The following data cover 11 crystals that contain niobium. For each crystal they give the Fermi velocity, density of states near the Fermi level and volume per atom, calculated with LDA in Quantum ESPRESSO.

| crystal | mean Fermi velocity (×10⁵ m/s) | DOS within 0.2 eV of the Fermi level (states/eV per atom) | volume per atom (Å³) |
|---|---|---|---|
| TaNbSi2 (Pmmm) | 7.38 | 0.47 | 15.11 |
| NbSi (Cmmm) | 7.26 | 0.52 | 15.16 |
| NbMo3 (Cmmm) | 7.13 | 0.50 | 15.50 |
| TaNbC2 (P-6m2) | 6.39 | 0.42 | 10.75 |
| NbWB2 (Amm2) | 5.99 | 0.37 | 10.51 |
| NbN (NiAs type) | 4.89 | 0.20 | 10.26 |
| TaNbGe (P3m1) | 4.71 | 0.52 | 17.35 |
| NbMoN2 (Pmm2) | 4.67 | 0.38 | 10.09 |
| NbPd3 (I4/mmm) | 4.67 | 0.46 | 14.64 |
| NbAu2 (I4/mmm) | 3.48 | 0.72 | 16.67 |
| NbRuSi (half-Heusler) | 3.30 | 1.18 | 16.43 |

Where the density of states near the Fermi level is higher, the volume per atom is usually larger as well. NbRuSi runs against this tendency when compared with TaNbGe. Its density of states near the Fermi level is higher, with 1.18 states/eV per atom as opposed to 0.52 states/eV per atom. Its volume per atom, however, is smaller, with 16.43 Å³ as opposed to 17.35 Å³. At 17.35 Å³, the volume per atom of TaNbGe is the largest in the set. At 10.09 Å³, that of NbMoN2 is the smallest.